## Volume per atom and density, computed for crystals of three elements

This table covers 10 crystals of three elements. Their volume per atom and density were calculated with SevenNet-0+D3(BJ) using SevenNet 0.13.0.

```
crystal   structure  volume per atom (Å³)  density (g/cm³)
Sb2TeSe2        R3m                28.175            6.236
Th2TeN2      I4/mmm                21.451            9.594
MoTeS         P-3m1                20.040            7.060
Si3GeO8          P3                16.109            2.447
LaScO3       I4/mcm                13.135            5.862
LuTaO4         P2_1                11.536           10.074
Zr3HfO8       P-42m                11.351            7.073
ZrHfO4         Pmmn                11.240            8.217
Mg3ZnO4        R-3m                 9.468            4.435
SiGeO4      P-42_1m                 8.686            5.248
```

In this set the density is highest for LuTaO4 (10.074 g/cm³) and lowest for Si3GeO8 (2.447 g/cm³). The density gives little guide to the volume per atom here. The density of a crystal equals its mean atomic mass over its volume per atom. For mass in u and volume in Å³, a factor of 1.6605 converts the result to g/cm³. Similar density does not imply similar volume per atom: MoTeS (7.060 g/cm³, 20.040 Å³) and Zr3HfO8 (7.073 g/cm³, 11.351 Å³) show this.